Calculated band gaps for crystals that contain bismuth

For 11 crystals that contain bismuth, the band gaps were calculated with PBEsol, using FLEUR MaX-R8.1, and are listed in the table. All geometries had been relaxed with PBE prior to the calculations reported here. The column for mean atomic mass needs no calculation, since the formula determines it.

| crystal | structure | band gap (eV) | mean atomic mass (u) |
|---|---|---|---|
| In7Au4Bi | Amm2 | 0.0 | 150.0 |
| Ni2Bi3 | P-3m1 | 0.0 | 148.9 |
| Nb6BiSb | Pm-3 | 0.0 | 111.0 |
| YbMg2BiSb | P3m1 | 0.0 | 110.5 |
| SrCuBiSe3 | Cmcm | 1.1 | 99.5 |
| AgBiS2 | R-3m | 0.4 | 95.2 |
| AgBiO2 | Pmc2_1 | 0.8 | 87.2 |
| NaBiO2 | R-3m | 0.9 | 66.0 |
| LaGa2BiO6 | R32 | 2.3 | 58.3 |
| Na2TaBiO6 | P4/mmm | 0.0 | 53.2 |
| YAl2BiO6 | R32 | 2.6 | 44.8 |

As a rule, the mean atomic mass is lower where the band gap is larger, though the trend is not strict. One exception is SrCuBiSe3. Its band gap of 1.1 eV is larger than the 0.0 eV of Na2TaBiO6, but its mean atomic mass, 99.5 u, is higher than that of Na2TaBiO6, 53.2 u. The mean band gap is 1.3 eV among the 5 crystals that contain oxygen and 0.2 eV among those that do not. As is common for PBEsol, the calculated band gaps are likely smaller than measured ones.